Results for crystals that contain sodium: density of states near the Fermi level and mean nearest-neighbour distance

Calculations with PBE in the unnamed code gave the density of states near the Fermi level and mean nearest-neighbour distance listed here for 15 crystals that contain sodium. The mean atomic mass followed directly from the chemical formula.

```
crystal	structure	DOS within 0.2 eV of the Fermi level (states/eV per atom)	mean nearest-neighbour distance (Å)	mean atomic mass (u)
NaCa2OsO6	Fm-3m	0.45	2.0945	39
NaLaRu2O6	Fm-3m	0.52	2.1236	46
NaCr2S4	P2/m	0.71	2.4539	36
NaW2S4	P2/m	0.62	2.5069	74
KNaSi7	P3m1	0.22	2.6443	29
NaCu4Sb2	R-3m	0.26	2.6809	74
Na4ZnTe2Cl2	I4/mmm	0.17	2.7504	54
Na2Au2GePb	Cm	0.28	2.8122	120
NaSc2AgTe2Se2	P4/mmm	0.26	2.8682	79
Na2Au	I4/mcm	0.31	2.9995	81
Na6ZnSn2	C2/m	0.11	3.0069	49
Na2CdGe	F-43m	0.12	3.0667	58
KNaIn7	P3m1	0.47	3.1941	96
Na2CdPb	F-43m	0.22	3.2503	91
NaBi	P4/mmm	0.40	3.4444	116
```

NaBi had the largest mean nearest-neighbour distance, 3.4444 Å, and NaCa2OsO6 the smallest, 2.0945 Å. A higher mean atomic mass tended to go with a larger mean nearest-neighbour distance. This did not hold for Na2Au2GePb and Na2CdGe. Na2Au2GePb had a higher mean atomic mass (120 u, against 58 u for Na2CdGe), and yet its mean nearest-neighbour distance was smaller: 2.8122 Å against 3.0667 Å. NaW2S4 and Na6ZnSn2 likewise departed from the tendency. With 74 u, NaW2S4 had a higher mean atomic mass than Na6ZnSn2, which had 49 u, but the mean nearest-neighbour distance of NaW2S4 (2.5069 Å) was smaller than that of Na6ZnSn2 (3.0069 Å).